Calculated volume per atom and density of states near the Fermi level, crystals that contain selenium

The table lists volume per atom and density of states near the Fermi level for 14 crystals that contain selenium. We compute all values with PBEsol in VASP.

```
crystal      structure  volume per atom (Å³)  DOS within 0.2 eV of the Fermi level (states/eV per atom)
TbSe         rock salt                  23.6                                                      3.876
Nd2Ti2SeO5      P4/mmm                  13.8                                                      3.260
LiFeSe2           R-3m                  16.4                                                      0.935
TlAgSe2       I4_1/amd                  22.6                                                      0.557
Nb5Se4            I4/m                  18.3                                                      0.533
Ta4SeS            P4mm                  17.4                                                      0.526
NbSeO             Cmmm                  16.3                                                      0.525
ZrTiSe4           R-3m                  20.1                                                      0.518
CuGe4Te2Se3       I4mm                  22.1                                                      0.402
Zn3Te2Se         P-3m1                  21.2                                                      0.401
Ag3BiSe4          C2/m                  22.2                                                      0.385
ZnPd5Se         P4/mmm                  15.3                                                      0.251
SnPbSeO2        P4/mmm                  18.1                                                      0.085
Ge2SnTe2Se       P-3m1                  25.9                                                      0.029
```

Ge2SnTe2Se has the largest volume per atom in the table, at 25.9 Å³, and Nd2Ti2SeO5 the smallest, at 13.8 Å³. In this table the density of states near the Fermi level and the volume per atom show no clear relation.